# The density, volume per atom and formation energy of crystals of space group I4/mmm that contain beryllium

This table covers 6 crystals of space group I4/mmm that contain beryllium. For each, the density, volume per atom and formation energy were computed with PET-OMAD-S. UPET was used.

| crystal | density (g/cm³) | volume per atom (Å³) | formation energy (eV/atom) |
|---|---|---|---|
| ZnBe3Se2S2 | 4.5 | 14.465 | -0.4018 |
| Be2Pd3 | 9.6 | 11.672 | -0.5865 |
| BePd2 | 10.1 | 12.139 | -0.5253 |
| TiBe12 | 2.3 | 8.495 | -0.1513 |
| TaBe12 | 4.3 | 8.543 | -0.1442 |
| ZrBe12 | 2.8 | 8.958 | -0.1684 |

A tendency is seen between density and formation energy. Where the density is higher, the formation energy is mostly lower. BePd2 is an exception. Its density is higher than that of Be2Pd3 (10.1 g/cm³ against 9.6 g/cm³). Yet its formation energy, -0.5253 eV/atom, is higher than that of Be2Pd3, -0.5865 eV/atom.